PET-OMAD-S calculations performed in UPET 0.3.1 provide the volume per atom, formation energy and density of the 19 crystals that contain germanium collected here. Unlike the other columns, the mean atomic mass is determined by the formula alone and was not calculated.

```json
[
  {"crystal": "Hf2Si3GeN8", "structure": "Pm", "volume per atom (Å³)": 12.5, "formation energy (eV/atom)": -1.109, "mean atomic mass (u)": 44.71, "density (g/cm³)": 5.9},
  {"crystal": "LaPd2Ge2", "structure": "I4/mmm", "volume per atom (Å³)": 18.9, "formation energy (eV/atom)": -0.885, "mean atomic mass (u)": 99.40, "density (g/cm³)": 8.7},
  {"crystal": "BaPtGe", "structure": "P2_13", "volume per atom (Å³)": 25.5, "formation energy (eV/atom)": -0.885, "mean atomic mass (u)": 135.01, "density (g/cm³)": 8.8},
  {"crystal": "LuAuGe", "structure": "P6_3mc", "volume per atom (Å³)": 19.5, "formation energy (eV/atom)": -0.793, "mean atomic mass (u)": 148.19, "density (g/cm³)": 12.6},
  {"crystal": "Si3Ge3N8", "structure": "P31c", "volume per atom (Å³)": 11.4, "formation energy (eV/atom)": -0.731, "mean atomic mass (u)": 29.59, "density (g/cm³)": 4.3},
  {"crystal": "ZrTiGe2", "structure": "P4/mmm", "volume per atom (Å³)": 18.4, "formation energy (eV/atom)": -0.625, "mean atomic mass (u)": 71.09, "density (g/cm³)": 6.4},
  {"crystal": "TiPtSiGe", "structure": "Pmn2_1", "volume per atom (Å³)": 15.7, "formation energy (eV/atom)": -0.600, "mean atomic mass (u)": 85.92, "density (g/cm³)": 9.1},
  {"crystal": "ZrSiGe4N8", "structure": "R3m", "volume per atom (Å³)": 10.3, "formation energy (eV/atom)": -0.458, "mean atomic mass (u)": 37.28, "density (g/cm³)": 6.0},
  {"crystal": "ZrMoSiGe", "structure": "P4/mmm", "volume per atom (Å³)": 16.0, "formation energy (eV/atom)": -0.374, "mean atomic mass (u)": 71.97, "density (g/cm³)": 7.4},
  {"crystal": "SiGe9", "structure": "R3m", "volume per atom (Å³)": 22.5, "formation energy (eV/atom)": 0.005, "mean atomic mass (u)": 68.18, "density (g/cm³)": 5.0},
  {"crystal": "Si4Ge", "structure": "R-3m", "volume per atom (Å³)": 20.5, "formation energy (eV/atom)": 0.007, "mean atomic mass (u)": 36.99, "density (g/cm³)": 3.0},
  {"crystal": "Si5Ge3", "structure": "Amm2", "volume per atom (Å³)": 20.9, "formation energy (eV/atom)": 0.010, "mean atomic mass (u)": 44.79, "density (g/cm³)": 3.6},
  {"crystal": "Si14GeC", "structure": "P-42m", "volume per atom (Å³)": 18.7, "formation energy (eV/atom)": 0.063, "mean atomic mass (u)": 29.86, "density (g/cm³)": 2.7},
  {"crystal": "Si5Ge3", "structure": "P1", "volume per atom (Å³)": 18.9, "formation energy (eV/atom)": 0.125, "mean atomic mass (u)": 44.79, "density (g/cm³)": 3.9},
  {"crystal": "SiGeSn2", "structure": "P2/m", "volume per atom (Å³)": 27.6, "formation energy (eV/atom)": 0.159, "mean atomic mass (u)": 84.53, "density (g/cm³)": 5.1},
  {"crystal": "ZrSi7Ge4C4", "structure": "P3m1", "volume per atom (Å³)": 14.7, "formation energy (eV/atom)": 0.187, "mean atomic mass (u)": 39.15, "density (g/cm³)": 4.4},
  {"crystal": "BaGe", "structure": "P6_3/mmc", "volume per atom (Å³)": 45.9, "formation energy (eV/atom)": 0.207, "mean atomic mass (u)": 104.98, "density (g/cm³)": 3.8},
  {"crystal": "Si5GeC2", "structure": "I-42m", "volume per atom (Å³)": 14.8, "formation energy (eV/atom)": 0.217, "mean atomic mass (u)": 29.63, "density (g/cm³)": 3.3},
  {"crystal": "Ge2B13", "structure": "R-3m", "volume per atom (Å³)": 9.3, "formation energy (eV/atom)": 0.327, "mean atomic mass (u)": 19.05, "density (g/cm³)": 3.4}
]
```

- Formation energy and density are negatively correlated in this set: crystals whose formation energy is higher mostly have a lower density.
- The trend does not hold for TiPtSiGe and Hf2Si3GeN8. Although the formation energy of TiPtSiGe, -0.600 eV/atom, is higher than that of Hf2Si3GeN8, -1.109 eV/atom, the density of TiPtSiGe (9.1 g/cm³) is higher than that of Hf2Si3GeN8 (5.9 g/cm³).
- The 3 crystals that contain nitrogen have a mean formation energy of -0.766 eV/atom, compared with -0.178 eV/atom for the others.

These calculations say nothing about whether all of the crystals can be made, and some exist only on paper.